**Maximum atomic spin moment and formation energy in a set of crystals that contain thallium**

Here we look at 16 crystals that contain thallium. Their maximum atomic spin moment and formation energy were calculated with PBE+U, using VASP, and are given in the table. Only the mean atomic mass is not a calculated result here. It follows from the formula alone.

```json
[
  {"crystal": "MnTl4AgF9", "structure": "Pmc2_1", "mean atomic mass (u)": 76.8, "max. spin moment of an atom (μB)": 3.00, "formation energy (eV/atom)": -2.14},
  {"crystal": "CrTlF5", "structure": "Pmn2_1", "mean atomic mass (u)": 50.2, "max. spin moment of an atom (μB)": 2.93, "formation energy (eV/atom)": -2.58},
  {"crystal": "Gd2Tl15Ge2", "structure": "R-3m", "mean atomic mass (u)": 185.6, "max. spin moment of an atom (μB)": 7.04, "formation energy (eV/atom)": 0.10},
  {"crystal": "Rb2VTlF6", "structure": "P-1", "mean atomic mass (u)": 54.0, "max. spin moment of an atom (μB)": 1.89, "formation energy (eV/atom)": -2.96},
  {"crystal": "Mn2Tl2O7", "structure": "Fd-3m", "mean atomic mass (u)": 57.3, "max. spin moment of an atom (μB)": 3.22, "formation energy (eV/atom)": -1.49},
  {"crystal": "K2TlFeF6", "structure": "Fm-3m", "mean atomic mass (u)": 45.2, "max. spin moment of an atom (μB)": 4.40, "formation energy (eV/atom)": -2.70},
  {"crystal": "VTlNiO4", "structure": "Pnma", "mean atomic mass (u)": 54.0, "max. spin moment of an atom (μB)": 1.76, "formation energy (eV/atom)": -1.55},
  {"crystal": "GaTl2FeF7", "structure": "Imma", "mean atomic mass (u)": 60.7, "max. spin moment of an atom (μB)": 3.78, "formation energy (eV/atom)": -2.54},
  {"crystal": "MnTlOF3", "structure": "P2_1", "mean atomic mass (u)": 55.4, "max. spin moment of an atom (μB)": 4.29, "formation energy (eV/atom)": -2.16},
  {"crystal": "LiTl2FeF6", "structure": "Fm-3m", "mean atomic mass (u)": 58.6, "max. spin moment of an atom (μB)": 4.42, "formation energy (eV/atom)": -2.54},
  {"crystal": "Tl2FeF8", "structure": "P2_1/c", "mean atomic mass (u)": 56.1, "max. spin moment of an atom (μB)": 4.40, "formation energy (eV/atom)": -2.24},
  {"crystal": "Tl4CoO3", "structure": "C2/c", "mean atomic mass (u)": 115.6, "max. spin moment of an atom (μB)": 2.56, "formation energy (eV/atom)": -0.87},
  {"crystal": "Gd5Tl3Co", "structure": "P6_3/mcm", "mean atomic mass (u)": 162.0, "max. spin moment of an atom (μB)": 7.05, "formation energy (eV/atom)": -0.29},
  {"crystal": "CsTlFeF6", "structure": "Imma", "mean atomic mass (u)": 56.3, "max. spin moment of an atom (μB)": 3.78, "formation energy (eV/atom)": -2.54},
  {"crystal": "Ca2VTl3O6", "structure": "Fddd", "mean atomic mass (u)": 70.0, "max. spin moment of an atom (μB)": 0.00, "formation energy (eV/atom)": -2.08},
  {"crystal": "Sr4V2TlO9", "structure": "Fmm2", "mean atomic mass (u)": 50.0, "max. spin moment of an atom (μB)": 0.83, "formation energy (eV/atom)": -2.72}
]
```

Most of the time, the crystals whose formation energy is higher are also the ones whose mean atomic mass is higher. VTlNiO4 and GaTl2FeF7 depart from this pattern. The formation energy is higher for VTlNiO4 (-1.55 eV/atom) than for GaTl2FeF7 (-2.54 eV/atom), yet the mean atomic mass of VTlNiO4, at 54.0 u, is lower than the 60.7 u found for GaTl2FeF7. The same thing happens with Mn2Tl2O7 and MnTl4AgF9. Even though Mn2Tl2O7 has the higher formation energy, at -1.49 eV/atom versus -2.14 eV/atom, its mean atomic mass is lower: 57.3 u for Mn2Tl2O7 and 76.8 u for MnTl4AgF9. The highest formation energy we found belongs to Gd2Tl15Ge2, at 0.10 eV/atom. The lowest belongs to Rb2VTlF6, at -2.96 eV/atom.

One limitation is that calculations like this say nothing about whether each crystal can be made. Some are so far only on paper.